Densities of states near the Fermi level across crystals that contain cobalt

Here are 21 crystals that contain cobalt with their densities of states near the Fermi level. The values come from r2SCAN calculations run in VASP 6.6.1. Structural relaxation was done separately, with PBEsol, before any of these values were calculated. The values for mean atomic mass follow from the formula alone and weren't calculated.

```
crystal	mean atomic mass (u)	DOS within 0.2 eV of the Fermi level (states/eV per atom)
MnCoNi (P3m1)	57.52	1.073
Fe5Co4Pd (P4/m)	62.14	0.683
AlCo (R-3m)	42.96	0.779
CoNiSi4 (R-3m)	38.33	0.167
Co2PdPtO4 (C2/m)	60.42	0.139
MnCoNi5Pd (Pmm2)	64.22	0.818
Al4Co3 (C2/m)	40.68	0.842
CoPt2 (I4/mmm)	149.70	0.707
CoPdSi2 (Pmn2_1)	55.38	0.304
CoPdSi2 (P2_1)	55.38	0.398
Co3Sn2S2 (R-3m)	68.33	0.299
CoNiMoSi6 (P3m1)	42.45	0.310
Co3Ni3Ru2 (P-4m2)	69.38	0.709
CoPt3B4 (Pm)	85.93	0.223
Fe5Co3Pt2 (P4/mmm)	84.62	0.483
FeCoNi2 (Pmmm)	58.04	0.628
CoRh (WC type)	80.92	0.773
MnCo4Ni3 (P-4m2)	58.34	0.670
GdCo2Ge2 (I4/mmm)	84.08	0.544
Co2Cu2AsP (P4mm)	58.48	0.545
FeCoPd2 (Heusler)	81.90	1.626
```

FeCoPd2 has the highest density of states near the Fermi level in the table (1.626 states/eV per atom), and Co2PdPtO4 has the lowest density of states near the Fermi level (0.139 states/eV per atom). As far as this table goes, the density of states near the Fermi level doesn't follow the mean atomic mass in any consistent way.